In the table, 13 films that contain titanium are listed together with their surface energy and density of states near the Fermi level, obtained from r2SCAN calculations performed in the unnamed code.

```
crystal,crystal structure,film,surface energy (J/m²),DOS within 0.2 eV of the Fermi level (states/eV per atom)
TiNbO4(010),Cmmm,13.4 Å,0.639,0.56
TiNiGe2(010),Pmn2_1,11.8 Å,1.158,0.50
LaTiAl4(11-20),P6/mmm,6.7 Å,1.160,0.62
TiAlCu2(110),P4mm,10.3 Å,1.697,0.68
Ti2AlGa(110),Pmmm,9.3 Å,1.798,0.96
TiSiGe(010),Fdd2,8.6 Å,1.835,0.65
TiSi(010),Pnma,10.9 Å,2.017,0.51
TiWPC(11-20),R3m,9.4 Å,2.130,0.46
Zr3TiN2(010),Amm2,15.4 Å,2.319,0.70
TiMo(010),Cmmm,11.7 Å,2.342,1.10
TiCu(101),P4/nmm,11.1 Å,2.401,0.79
TiRu2Si(110),Heusler,6.3 Å,2.689,0.56
TiN(110),rock salt,9.0 Å,2.910,0.37
```

The lowest surface energy was calculated for TiNbO4(010), 0.639 J/m², whereas TiN(110) reaches the highest surface energy in the set, 2.910 J/m². For the crystals listed here, the surface energy and the density of states near the Fermi level appear to be unrelated. Zr3TiN2(010) and TiMo(010) have nearly the same surface energy (2.319 J/m² and 2.342 J/m²) but clearly different densities of states near the Fermi level (0.70 states/eV per atom and 1.10 states/eV per atom).